## Calculated shear modulus, bulk modulus and lattice parameter c of crystals of space group Pmn2_1 that contain phosphorus

Calculations with SevenNet-l3i5 in SevenNet 0.13.0 were carried out for 6 crystals of space group Pmn2_1 that contain phosphorus. The resulting shear modulus, bulk modulus and lattice parameter c are summarized in the table.

```
crystal    shear modulus (GPa)  bulk modulus (GPa)  c (Å)
MnCo2WP2                  65.7                 227   6.72
MnCo2MoP2                 58.1                 194   6.68
Co2ReWP2                  61.5                 254   6.66
Ni2PI                     18.3                  73   6.22
Co2AsP                    57.0                 159   5.63
MnFeCo2P2                 59.7                 133   6.57
```

Values of the lattice parameter c range from 5.63 Å for Co2AsP to 6.72 Å for MnCo2WP2. Crystals with a higher shear modulus tend to have a larger lattice parameter c as well. An exception to this tendency is provided by Co2ReWP2 and MnCo2MoP2: Co2ReWP2 has the higher shear modulus of the two (61.5 GPa against 58.1 GPa), yet its lattice parameter c (6.66 Å) is smaller than that of MnCo2MoP2 (6.68 Å). When the table is divided into the 3 crystals that contain manganese and the others, mean lattice parameters c of 6.66 Å and 6.17 Å are found, respectively.